Density and mean nearest-neighbour distance calculated for crystals that contain rhenium

Calculations with PBE in Quantum ESPRESSO 7.5 give the density and mean nearest-neighbour distance of the 18 crystals that contain rhenium listed in the table below.

\begin{tabular}{lrrr}
\hline
crystal & structure & density (g/cm³) & mean nearest-neighbour distance (Å) \\
\hline
ReW4 & C2/m & 19.3 & 2.73 \\
ReW3 & P4\_2/mmc & 19.1 & 2.59 \\
TaReB & Fmmm & 16.6 & 2.39 \\
Hf2VRe3 & P6\_3/mmc & 15.7 & 2.75 \\
ZrRe2 & P6\_3/mmc & 14.6 & 2.76 \\
NbRe & Cmmm & 14.2 & 2.76 \\
YIr2ReSi2 & Cmmm & 12.0 & 2.58 \\
YRh2ReSi2 & Cmmm & 9.0 & 2.56 \\
BaReO3 & P6\_3/mmc & 8.0 & 2.20 \\
Ba2CoReO6 & Fm-3m & 7.6 & 2.14 \\
ReP3 & Pnma & 7.4 & 2.26 \\
ReO3 & ReO3 type & 7.3 & 1.89 \\
Sr2CoReO6 & I4/m & 6.9 & 2.08 \\
Y3ReO8 & Cmcm & 6.4 & 2.04 \\
Na2ReMoO6 & R-3 & 6.0 & 2.08 \\
ReMoO6 & P4/mmm & 5.8 & 1.88 \\
CsReS4 & I4\_1/amd & 3.4 & 2.44 \\
NaReS4 & I4\_1/amd & 3.2 & 2.28 \\
\hline
\end{tabular}

For ReW3 the mean nearest-neighbour distance is 2.59 Å, for YIr2ReSi2 it is 2.58 Å, hardly different. The density of the two, 19.1 g/cm³ and 12.0 g/cm³, differs clearly. The density tends to follow the mean nearest-neighbour distance. Crystals whose mean nearest-neighbour distance is larger mostly show a higher density, though not in every case. One departure from the rule is found in NaReS4, whose mean nearest-neighbour distance of 2.28 Å is larger than the 1.89 Å of ReO3, while its density of 3.2 g/cm³ is lower than the 7.3 g/cm³ of ReO3. The comparison of CsReS4 with Ba2CoReO6 likewise runs against the trend. The mean nearest-neighbour distance of CsReS4 is larger (2.44 Å versus 2.14 Å), but its density of 3.4 g/cm³ is lower than the 7.6 g/cm³ of Ba2CoReO6. With PBE, one should expect volumes a little above the measured values and, correspondingly, densities a little too low.